Listed below are defect formation energy and outward shift of the neighbours of 13 point defects in crystals that contain lithium. Every value was calculated with PET-OMat-S using UPET.

| crystal | crystal structure | defect | defect formation energy (eV) | mean outward shift of neighbours (Å) |
|---|---|---|---|---|
| Li2BiSbO6 | R3 | Li-on-Bi antisite, cell of 40 atoms | 4.598 | -0.08 |
| Li4PbSe2I2 | P4/mmm | Pb-on-Se antisite, cell of 36 atoms | 4.081 | 0.19 |
| Li2HgI4 | P-42m | Li vacancy, cell of 27 atoms | 3.048 | -0.06 |
| LiGdSe2 | R-3m | Li vacancy, cell of 27 atoms | 2.638 | 0.10 |
| CaLiN | Pnma | Ca-on-Li antisite, cell of 24 atoms | 1.414 | 0.09 |
| NaLiAu2Ge2 | Imm2 | Na vacancy, cell of 23 atoms | 1.395 | -0.04 |
| LiSrH3 | cubic perovskite | H vacancy, cell of 39 atoms | 1.179 | 0.08 |
| LiAg | P3m1 | Ag vacancy (site 1 of 2), cell of 35 atoms | 0.830 | -0.03 |
| LiMg7 | P-6m2 | Mg vacancy (site 2 of 3), +0.5% biaxial strain in the (0001) plane, cell of 47 atoms | 0.792 | -0.02 |
| Li2Mg | Cmcm | Mg vacancy, cell of 35 atoms | 0.472 | -0.05 |
| LiGa | Fd-3m | Li vacancy, cell of 31 atoms | 0.068 | -0.25 |
| LiSn2SbO6 | R3 | Li-on-Sn antisite (site 1 of 2), cell of 30 atoms | -0.554 | 0.20 |
| Li3NbTe2S2 | Cmm2 | S-on-Te antisite, cell of 32 atoms | -0.990 | -0.29 |

With 4.598 eV, the Li-on-Bi antisite in Li2BiSbO6 has the highest defect formation energy in the table, while the S-on-Te antisite in Li3NbTe2S2 has the lowest, -0.990 eV. The outward shift of the neighbours does not follow the defect formation energy in any clear way across these crystals. Neutral defects only: the energies assume that atoms are exchanged with the pure elements.